The table lists elastic constant C11, shear modulus, maximum zone-centre phonon frequency without LO shift and elastic constant C33 for 16 crystals that contain potassium, calculated with MACE-MPA-0 in MACE 0.3.16.

| crystal | C11 (GPa) | shear modulus (GPa) | max. phonon at Γ, no LO shift (cm⁻¹) | C33 (GPa) |
|---|---|---|---|---|
| KLaZnH6 (P3m1) | 98.0 | 34 | 1291 | 77.8 |
| KCeTiO4 (P4/nmm) | 159.5 | 43 | 832 | 117.3 |
| KLaZr2O6 (P4/mmm) | 291.8 | 79 | 761 | 334.3 |
| KSn2BiO6 (P4/mmm) | 245.7 | 74 | 719 | 289.9 |
| KRu2BiO6 (P4/mmm) | 210.1 | 57 | 677 | 301.5 |
| KLaRu2O6 (P4/mmm) | 227.7 | 57 | 666 | 284.7 |
| KLiBi2O6 (R3) | 120.7 | 37 | 641 | 106.2 |
| KLaTa2O6 (P4/mmm) | 345.5 | 67 | 596 | 365.7 |
| KZn4AsO3 (P-6m2) | 128.9 | 25 | 544 | 80.6 |
| KNa2AgO2 (I4mm) | 62.1 | 7 | 484 | 48.0 |
| KCa4AsO3 (P-6m2) | 88.9 | 16 | 470 | 42.9 |
| KSbO2 (R-3m) | 138.4 | 32 | 319 | 97.0 |
| KMg9Co2 (P6/mmm) | 47.6 | 12 | 284 | 22.2 |
| K5Sr2P3 (Fmmm) | 39.8 | 13 | 201 | 33.4 |
| KLuTe2 (R-3m) | 54.0 | 16 | 137 | 45.9 |
| CsKI2 (P-3m1) | 14.2 | 5 | 111 | 21.5 |

The highest maximum zone-centre phonon frequency without LO shift in the table belongs to KLaZnH6 (1291 cm⁻¹), the lowest to CsKI2 (111 cm⁻¹). On the whole, maximum zone-centre phonon frequency without LO shift and shear modulus rise together in this table: where the maximum zone-centre phonon frequency without LO shift is higher, the shear modulus is mostly higher too.

A departure from this pattern is seen for KLaZnH6 and KLaTa2O6. Their maximum zone-centre phonon frequencies without LO shift are 1291 cm⁻¹ and 596 cm⁻¹, so KLaZnH6 has the higher maximum zone-centre phonon frequency without LO shift, but the shear moduli are 34 GPa and 67 GPa, so the shear modulus of KLaZnH6 is lower. Here, too, the tendency does not hold. For KNa2AgO2, the maximum zone-centre phonon frequency without LO shift is higher than for KLuTe2 (484 cm⁻¹ and 137 cm⁻¹), whereas the shear modulus is lower (7 GPa and 16 GPa). Averaged over the 4 crystals that contain lanthanum, the maximum zone-centre phonon frequency without LO shift is 828 cm⁻¹, while the remaining crystals average 452 cm⁻¹.